This table covers 9 sheets that contain niobium. Their mean nearest-neighbour distance and density of states near the Fermi level were calculated with PBE using CP2K 2026.2.

```
crystal     mean nearest-neighbour distance (Å)  DOS within 0.2 eV of the Fermi level (states/eV per atom)
NbSnS4                                     2.51                                                       0.47
NbFeSe4                                    2.46                                                       0.29
TaNbPdS6                                   2.42                                                       0.16
NbSn3Se4S4                                 2.60                                                       0.17
Nb2SnS6                                    2.53                                                       0.21
NbWTe4                                     2.77                                                       0.66
NbWTe3S                                    2.62                                                       0.75
NbW3S8                                     2.42                                                       0.29
NbSeO                                      2.28                                                       1.21
```

Across these crystals, densities of states near the Fermi level and mean nearest-neighbour distances vary without evident connection. Split by whether they contain sulfur, the crystals give mean densities of states near the Fermi level of 0.34 states/eV per atom for the 6 that do and 0.72 states/eV per atom for the others.